## Calculated density and minimum direct gap for crystals of space group Imm2

This table covers 15 crystals of space group Imm2. For each crystal it gives density and minimum direct gap. The values come from PBEsol calculations run in VASP 6.6.1.

| crystal | density (g/cm³) | minimum direct gap (eV) |
|---|---|---|
| Al5AsP3N | 2.9 | 1.2 |
| Al2Ga3P5 | 3.4 | 1.6 |
| AlGa2P3 | 3.5 | 1.9 |
| CaSc2TiO6 | 3.8 | 2.9 |
| Cd2SiH2O5 | 4.0 | 2.4 |
| Si3Ge2Sn | 4.2 | 0.2 |
| CaZrAl2O6 | 4.7 | 3.6 |
| Al2In3Sb5 | 5.2 | 0.3 |
| Sc3AlInN5 | 5.3 | 1.0 |
| Cd2PbS3 | 5.3 | 1.9 |
| Zn3Sn2O5 | 5.6 | 2.0 |
| AlGa4In2N7 | 6.1 | 0.8 |
| BaTi2PbO6 | 7.1 | 2.3 |
| Hg3Pb2Te4Se | 7.6 | 0.6 |
| AgAu3Bi4O8 | 9.8 | 1.4 |

The density is highest for AgAu3Bi4O8 (9.8 g/cm³) and lowest for Al5AsP3N (2.9 g/cm³). No clear tendency links the density to the minimum direct gap in these data. The density is almost equal for Al2In3Sb5 (5.2 g/cm³) and Cd2PbS3 (5.3 g/cm³). The minimum direct gap, however, is 0.3 eV for the first and 1.9 eV for the second. The mean density is 3.3 g/cm³ for the 3 crystals that contain phosphorus and 5.7 g/cm³ for all others.